### Crystals that contain cadmium compared by density, shear modulus and mean nearest-neighbour distance

For 7 crystals that contain cadmium, the density, shear modulus and mean nearest-neighbour distance were calculated in SevenNet at the SevenNet-l3i5 level and are listed below. Mean atomic masses were derived from the formulas, not obtained from the calculations.

| crystal | density (g/cm³) | shear modulus (GPa) | mean atomic mass (u) | mean nearest-neighbour distance (Å) |
|---|---|---|---|---|
| MgZnCdO3 (P-3m1) | 6.238 | 56.80 | 41.7 | 2.19 |
| CaZnCd2O4 (P3m1) | 5.082 | 20.50 | 49.3 | 2.14 |
| MgCd2Hg3O6 (Cm) | 7.753 | 14.34 | 78.9 | 2.16 |
| MgZnCd2Te4 (P3m1) | 4.993 | 12.50 | 103.1 | 2.79 |
| Cd3HgTe2S2 (Cm) | 5.706 | 12.02 | 107.1 | 2.66 |
| ZnCd2Hg3Te3Se3 (Cm) | 6.471 | 11.87 | 126.0 | 2.70 |
| MnCdTe2 (P312) | 6.564 | 10.24 | 105.6 | 2.94 |

Of all entries, MgZnCdO3 has the highest shear modulus at 56.80 GPa, while MnCdTe2 has the lowest at 10.24 GPa. Shear modulus and mean atomic mass tend to move in opposite directions here, with some exceptions. One exception: Cd3HgTe2S2 has the higher shear modulus (12.02 GPa against 10.24 GPa for MnCdTe2), yet its mean atomic mass (107.1 u) is higher than that of MnCdTe2 (105.6 u). Of the crystals in the table, 4 contain tellurium. Their mean shear modulus is 11.66 GPa, compared with 30.55 GPa for the remainder.